# Calculated minimum direct gaps of crystals that contain cadmium

The table below lists the minimum direct gaps of 6 crystals that contain cadmium, as calculated with PBEsol0 in PySCF. All structures had first been relaxed with PBE+D3(BJ), and the calculations were then done on them. Note the difference in kind: the mean atomic mass comes from the formula, not from the calculations.

| crystal | minimum direct gap (eV) | mean atomic mass (u) |
|---|---|---|
| CdHgI4 (C2/m) | 2.53 | 136.8 |
| Cd2AsI (P3m1) | 0.98 | 106.7 |
| CdHgBr4 (C2/m) | 3.53 | 105.4 |
| Cd2AsBr (P3m1) | 0.67 | 94.9 |
| Cd2AsCl (P3m1) | 0.68 | 83.8 |
| CdHgCl4 (C2/m) | 4.16 | 75.8 |

The mean atomic mass and the minimum direct gap of these crystals do not appear to be related in any clear way. The mean atomic mass of Cd2AsI (106.7 u) is close to that of CdHgBr4 (105.4 u). Their minimum direct gap, however, differs clearly: 0.98 eV against 3.53 eV. No crystal in the table exceeds CdHgCl4 in minimum direct gap, which reaches 4.16 eV there, and none falls below Cd2AsBr, at 0.67 eV.